## Table of maximum shift of a host atom and outward shift of the neighbours for lithium vacancies in crystals that contain oxygen

The table below lists the maximum shift of a host atom and outward shift of the neighbours of 9 lithium vacancies in crystals that contain oxygen, calculated with PET-OMat-S+D3(BJ) in UPET 0.3.1.

| crystal | crystal structure | defect | max. shift of a host atom (Å) | mean outward shift of neighbours (Å) |
|---|---|---|---|---|
| Li16TaNbP8O | R3 | Li vacancy (site 3 of 8), cell of 26 atoms | 0.372 | 0.184 |
| Li2AlFeO4 | Pmn2_1 | Li vacancy, cell of 31 atoms | 0.190 | 0.144 |
| Li7NbO6 | R3 | Li vacancy (site 2 of 3), cell of 27 atoms | 0.289 | 0.131 |
| Li7SbO6 | R3 | Li vacancy (site 3 of 3), cell of 27 atoms | 0.306 | 0.120 |
| LiNbO3 | R3c | Li vacancy, cell of 39 atoms | 0.182 | 0.106 |
| LiTaO3 | R3c | Li vacancy, cell of 39 atoms | 0.265 | 0.096 |
| LiO | P-62m | Li vacancy (site 2 of 2), cell of 35 atoms | 0.134 | 0.086 |
| Li2O | antifluorite | Li vacancy, cell of 23 atoms | 0.150 | 0.072 |
| Li3AlGa2O6 | C2/m | Li vacancy (site 2 of 2), cell of 35 atoms | 0.119 | 0.057 |

As a rule, the outward shift of the neighbours tends to be larger where the maximum shift of a host atom is larger. Against the tendency, the outward shift of the neighbours of the Li vacancy in Li7SbO6 is smaller than that of the Li vacancy in Li2AlFeO4 (0.120 Å against 0.144 Å), even though the Li vacancy in Li7SbO6 has the larger maximum shift of a host atom (0.306 Å against 0.190 Å).